# Band gaps across crystals that contain oxygen

The table lists the band gaps of 7 crystals that contain oxygen, calculated with vdW-DF in SIESTA. The geometries were not optimised in these runs but taken from relaxations performed with PBE. Mean atomic mass is included as a quantity fixed by the formula, independent of the calculations.

| crystal | structure | band gap (eV) | mean atomic mass (u) |
|---|---|---|---|
| LiTa2AgO6 | Cmmm | 1.696 | 57.27 |
| HfCdCu2O4 | P-3m1 | 0.000 | 60.25 |
| Sr2HfSnO6 | I4/m | 3.955 | 56.84 |
| Sr2LaRuO6 | R-3 | 0.368 | 51.12 |
| MgGeO3 | C2/c | 2.492 | 28.99 |
| HfZnCu2O4 | P-3m1 | 0.000 | 54.37 |
| Ta2AgHO6 | R3 | 2.382 | 56.68 |

Comparing band gap with mean atomic mass across the table reveals no clear trend.